Calculated mean nearest-neighbour distance, density and formation energy for crystals that contain niobium

Using VASP and vdW-DF-cx, we determined the mean nearest-neighbour distance, density and formation energy of 15 crystals that contain niobium. The table summarizes these results. The column for mean atomic mass followed from the composition alone and did not depend on the calculations.

```
crystal                    mean nearest-neighbour distance (Å)  mean atomic mass (u)  density (g/cm³)  formation energy (eV/atom)
TiNbAl10 (P312)                                           2.80                 34.22            3.519                       −0.19
TaNbAl10 (P312)                                           2.79                 45.31            4.660                       −0.18
NbMo (CsCl type)                                          2.78                 94.43            9.516                       −0.11
NbAl10Mo (P312)                                           2.76                 38.22            4.039                       −0.22
Nb2Pd (P4/nmm)                                            2.74                 97.41            9.720                       −0.23
NbRu (CsCl type)                                          2.73                 96.99           10.292                       −0.12
TaNb2Ru3 (P4/mmm)                                         2.70                111.66           11.896                       −0.23
NbAg3Se4 (P-43m)                                          2.54                 91.55            5.412                       −0.31
NbCu3Se4 (P-43m)                                          2.44                 74.93            5.658                       −0.45
Nb2CoNi2Si4 (P3m1)                                        2.35                 52.72            6.064                       −0.23
Zr2Nb2CN3 (R-3m)                                          2.23                 52.79            7.664                       −1.38
BaNbO3 (cubic perovskite)                                 2.22                 55.65            6.669                       −3.01
LaNbO3 (cubic perovskite)                                 2.20                 55.96            6.949                       −2.86
HfTi2NbN4 (P-6m2)                                         2.16                 52.89            8.605                       −1.76
Nb2V3WC3 (R3)                                             2.07                 62.06            8.523                       −0.43
```

In general, a higher formation energy went together with a larger mean nearest-neighbour distance, although not in every case. Against this tendency, the formation energy of Nb2V3WC3 (−0.43 eV/atom) exceeded that of BaNbO3 (−3.01 eV/atom), while the mean nearest-neighbour distance of Nb2V3WC3, at 2.07 Å, was smaller than that of BaNbO3, at 2.22 Å.